Crystals that contain zirconium: formation energy and mean nearest-neighbour distance

This table gives the formation energy and mean nearest-neighbour distance of 17 crystals that contain zirconium. The figures were calculated, using PBEsol within VASP. The column of mean atomic masses needs no calculation, since it comes straight from the formula.

```
crystal,formation energy (eV/atom),mean atomic mass (u),mean nearest-neighbour distance (Å)
Zr10AlSnPb6 (P-31m),-0.4400,127.84,2.9020
ZrTe2 (Fd-3m),-0.8487,115.47,2.8849
ZrSi (Cmmm),-0.6422,59.65,2.7338
ZrHf2GeSe8 (R3m),-0.7791,96.05,2.6741
Zr3HfSe8 (R-3m),-1.0845,90.33,2.6662
ZrS (wurtzite),-1.1832,61.64,2.4700
Zr2Ni4PdIrSi8 (Pm),-0.5919,58.78,2.3644
ZrVTeS7 (P1),-0.6614,49.42,2.2959
ZrNb3C4 (Pmmm),-0.7186,52.25,2.2321
ZrTi2N3 (C2/c),-1.9022,38.16,2.1216
BaZr2O5 (C2/m),-3.3713,49.97,2.0969
ZrTiC2 (P6_3mc),-0.3896,40.78,2.0553
ZrTi2Pb3O9 (P4mm),-2.4558,63.50,2.0439
Zr2HfTiO8 (Cmm2),-3.4218,44.73,2.0167
Ba2Zr2Ge3O12 (R-3),-2.5344,45.63,1.9720
ZrSiGe2O8 (Cmm2),-2.3572,32.71,1.8548
ZrSi2GeO8 (P3m1),-2.6250,29.00,1.6608
```

The mean nearest-neighbour distance ranges from 1.6608 Å for ZrSi2GeO8 up to 2.9020 Å for Zr10AlSnPb6. As a general trend, a crystal with a larger mean nearest-neighbour distance tends to have a higher mean atomic mass too. One case running against this is ZrVTeS7, whose mean nearest-neighbour distance (2.2959 Å) exceeds that of ZrTi2Pb3O9 (2.0439 Å) while its mean atomic mass (49.42 u) is lower than that of ZrTi2Pb3O9 (63.50 u).